Listed here are the mean nearest-neighbour distance, formation energy and density of 12 crystals of space group R3, as obtained from SevenNet-l3i5 calculations run in SevenNet 0.13.0.

<table>
<tr><th>crystal</th><th>mean nearest-neighbour distance (Å)</th><th>formation energy (eV/atom)</th><th>density (g/cm³)</th></tr>
<tr><td>Si7Ge</td><td>2.35</td><td>0.18</td><td>2.954</td></tr>
<tr><td>Al2Cu3S6</td><td>2.25</td><td>-0.56</td><td>3.351</td></tr>
<tr><td>Al5InN6</td><td>1.92</td><td>-1.16</td><td>4.058</td></tr>
<tr><td>NaNb2HO6</td><td>1.79</td><td>-2.04</td><td>4.096</td></tr>
<tr><td>Li2TaNbS6</td><td>2.39</td><td>-0.94</td><td>4.099</td></tr>
<tr><td>Mg2SiGeO6</td><td>1.87</td><td>-2.40</td><td>4.268</td></tr>
<tr><td>Na2Nb2Se3O3</td><td>2.29</td><td>-1.44</td><td>4.626</td></tr>
<tr><td>NaNb2CuO6</td><td>1.98</td><td>-2.09</td><td>5.111</td></tr>
<tr><td>HfTiAlCuO6</td><td>1.93</td><td>-2.64</td><td>6.535</td></tr>
<tr><td>Ti2Al9NiPt3</td><td>2.55</td><td>-0.65</td><td>6.594</td></tr>
<tr><td>LuGa4In3O12</td><td>2.03</td><td>-1.85</td><td>6.811</td></tr>
<tr><td>NaAgBi2O6</td><td>2.20</td><td>-0.88</td><td>7.053</td></tr>
</table>

Of the crystals in the table, Si7Ge has the highest formation energy (0.18 eV/atom) and HfTiAlCuO6 the lowest (-2.64 eV/atom). In most cases, the crystals with a higher formation energy are also those with a larger mean nearest-neighbour distance. One exception is Al2Cu3S6. Its formation energy is higher than that of Li2TaNbS6 (-0.56 eV/atom against -0.94 eV/atom), and still its mean nearest-neighbour distance, at 2.25 Å, is smaller than that of Li2TaNbS6, at 2.39 Å. Averaged over the 7 crystals that contain oxygen, the formation energy is -1.91 eV/atom. The remaining crystals give a mean of -0.63 eV/atom.